Minimum direct gaps for a set of crystals that contain oxygen

LDA (VWN) calculations in FLEUR give the minimum direct gaps of the 8 crystals that contain oxygen listed here. The structures were relaxed beforehand with PBE. The formula alone fixes the mean atomic mass, so it is not a result of the calculations.

| crystal | mean atomic mass (u) | minimum direct gap (eV) |
|---|---|---|
| In2O3 (Ia-3) | 55.53 | 0.80 |
| HfO2 (P4_2/nmc) | 70.16 | 4.55 |
| ScInO3 (R3c) | 41.55 | 2.59 |
| Bi2SeO2 (I4/mmm) | 105.79 | 1.23 |
| MgO (Pm-3n) | 20.15 | 2.75 |
| WO3 (R-3c) | 57.96 | 0.56 |
| Mg3ZnO4 (R-3m) | 25.29 | 3.09 |
| LaLuO3 (P3m1) | 72.38 | 4.25 |

In this table, mean atomic mass and minimum direct gap show no clear relation. Of all entries, HfO2 has the largest minimum direct gap (4.55 eV) and WO3 the smallest (0.56 eV).